Below are the elastic constant C44 and longitudinal speed of sound of 17 crystals that contain silicon. All values come from CHGNet 0.3.0 calculations run in the chgnet package.

```
crystal        structure  C44 (GPa)  longitudinal speed of sound (km/s)
WSi3Pb3O12            R3      17.64                               3.133
WSi2              P6_222       6.52                               4.008
WSi2              P6_422      12.01                               4.124
TaSi2             P6_222      31.10                               4.598
FeSi               P2_13      38.75                               4.655
ZnSiP2             I-42d      21.51                               4.721
Si2Sn               P3m1      10.44                               4.782
Si2Ge               P3m1       5.01                               4.807
SiGe           rock salt      14.62                               5.172
Mg2Si       antifluorite       6.34                               5.851
MoSi2             P6_222      21.70                               5.909
SiO2              P3_121      43.40                               6.297
WSiO4            P-42_1m      60.00                               6.598
SiC          zinc blende      68.01                               9.364
SiO2              rutile     195.69                               9.902
SiO2            P4_2/mnm     195.65                               9.938
Si3N4             P6_3/m      82.88                              10.045
```

At 195.69 GPa, the elastic constant C44 of SiO2 (rutile) is the highest in the set, while Si2Ge comes lowest with 5.01 GPa. Where the longitudinal speed of sound is higher, the elastic constant C44 is usually higher too. For Si2Ge and WSi3Pb3O12, things go the other way: Si2Ge leads in longitudinal speed of sound with 4.807 km/s against 3.133 km/s, but its elastic constant C44 is lower, at 5.01 GPa compared with 17.64 GPa. One more exception appears for Mg2Si and TaSi2. Even though Mg2Si has the higher longitudinal speed of sound, 5.851 km/s versus 4.598 km/s for TaSi2, the elastic constant C44 of Mg2Si is lower, with 6.34 GPa versus 31.10 GPa. The longitudinal speed of sound of SiO2 (P4_2/mnm) (9.938 km/s) is close to that of Si3N4 (10.045 km/s), but the elastic constant C44 is not: 195.65 GPa compared with 82.88 GPa.